**The density of states near the Fermi level, distance to the site's neighbours and change in volume per atom of point defects in crystals that contain copper**

In the table I have put together the density of states near the Fermi level, distance to the site's neighbours and change in volume per atom of 12 point defects in crystals that contain copper. I calculated every value myself in the unnamed plane-wave code at the r2SCAN+SOC level.

| crystal | crystal structure | defect | DOS within 0.4 eV of the Fermi level (states/eV per atom) | mean distance to neighbours (Å) | change in volume (%) |
|---|---|---|---|---|---|
| CuSn | NiAs type | Al-doped, cell of 32 atoms | 0.277 | 2.62 | −1.3 |
| Cu3Au | Cu3Au type | Zn-doped, cell of 32 atoms | 0.295 | 2.59 | −0.9 |
| BaCu6As2 | P4/mmm | P-doped, cell of 36 atoms | 0.276 | 2.34 | −0.7 |
| TiAlCu2 | Heusler | Zn-doped, cell of 32 atoms | 0.398 | 2.59 | −0.3 |
| Al3Cu2 | P-3m1 | Si-doped, cell of 30 atoms | 0.242 | 2.46 | −0.3 |
| Cu3Pt | Cu3Au type | Pd-doped, cell of 32 atoms | 0.470 | 2.60 | −0.1 |
| CuPd | CsCl type | Ag-doped, cell of 32 atoms | 0.693 | 2.61 | 0.4 |
| Nb2Al3Cu | P6_3/mmc | 16.7% Pd | 0.332 | 2.51 | 0.6 |
| Cu2Sb | P4/nmm | 25% Pb | 0.297 | 2.80 | 1.2 |
| SrCuO2 | P4/mmm | 12.5% Sb | 0.171 | 2.06 | 2.8 |
| CaCuO2 | P4/mmm | Te-doped, cell of 32 atoms | 0.133 | 2.01 | 3.9 |
| Cu3Pd | Cu3Au type | 16.7% Au | 0.305 | 2.66 | 6.5 |

Comparing the density of states near the Fermi level with the change in volume per atom, I did not see a consistent pattern in these crystals. The change in volume per atom ranges from −1.3 % for Al-doped CuSn to 6.5 % for Cu3Pd with 16.7% Au.